This table collects calculated values of density of states near the Fermi level and work function for 11 films that contain aluminium. The calculations used PBE as implemented in CP2K 2026.2. Before these calculations, the structures were relaxed with PBEsol.

\begin{tabular}{lrrrr}
\hline
crystal & crystal structure & film & DOS within 0.2 eV of the Fermi level (states/eV per atom) & work function (eV) \\
\hline
Ba3Al2Si2(100) & Immm & 4.3 Å & 1.0 & 2.4 \\
TiTaAl2(110) & Pmmm & 6.9 Å & 1.0 & 4.5 \\
AlCo2Ir(010) & Immm & 8.2 Å & 0.9 & 4.7 \\
Al5CoNi(010) & Cm & 4.2 Å & 0.7 & 4.2 \\
Al2Fe3Ni5(101) & – & 10 Å, Al at the surface & 0.6 & 4.6 \\
Al3Co(111) & Cu3Au type & 8.7 Å & 0.6 & 4.5 \\
Al4Ni3(110) & C2/m & 7.2 Å & 0.5 & 4.2 \\
Al3NiCu2(10-10) & P-3m1 & 3.6 Å & 0.5 & 4.1 \\
Al3NiRu(100) & I4mm & 10.7 Å & 0.5 & 4.2 \\
Al3Cu2(0001) & – & 10 Å, Al at the surface & 0.4 & 4.3 \\
Al2NiCu2Sn(10-10) & – & 7 Å, Sn at the surface & 0.3 & 4.3 \\
\hline
\end{tabular}

The work function is largest for AlCo2Ir(010) (4.7 eV). It is smallest for Ba3Al2Si2(100) (2.4 eV). Within this set, knowing the density of states near the Fermi level of a crystal says little about its work function.